**Computed mean nearest-neighbour distance and maximum zone-centre phonon frequency without LO shift across crystals that contain antimony**

Below you'll find mean nearest-neighbour distance and maximum zone-centre phonon frequency without LO shift of 8 crystals that contain antimony, as calculated with MACE-MPA-0 in MACE 0.3.16. Mean atomic mass in the table comes from the formula, not from the calculations.

```
crystal           mean nearest-neighbour distance (Å)  mean atomic mass (u)  max. phonon at Γ, no LO shift (cm⁻¹)
In4BiSb3 (I4mm)                                 3.024                129.19                                140.02
SrHfNi2Sb2 (R3m)                                2.642                104.50                                192.68
Ga3Sb4As7 (R3m)                                 2.601                 87.19                                255.82
Ga7SbAs7P (Cm)                                  2.475                 72.83                                318.32
Ta3SbS10 (P4mm)                                 2.335                 70.37                                486.82
InB4Sb4As (R3m)                                 2.305                 72.00                                489.04
B4Sb3P (P-43m)                                  2.125                 54.94                                479.65
PbSbPO6 (P312)                                  1.872                 50.66                                707.19
```

By and large, the mean nearest-neighbour distance is smaller for crystals whose maximum zone-centre phonon frequency without LO shift is higher. Not every crystal follows the trend. For Ta3SbS10 the maximum zone-centre phonon frequency without LO shift is 486.82 cm⁻¹, higher than the 479.65 cm⁻¹ of B4Sb3P, and still its mean nearest-neighbour distance (2.335 Å) is larger than that of B4Sb3P (2.125 Å). Of all entries, PbSbPO6 shows the highest maximum zone-centre phonon frequency without LO shift, 707.19 cm⁻¹, and In4BiSb3 the lowest, 140.02 cm⁻¹. Mean maximum zone-centre phonon frequency without LO shift: 501.72 cm⁻¹ for the 3 crystals that contain phosphorus, 312.88 cm⁻¹ for all the others.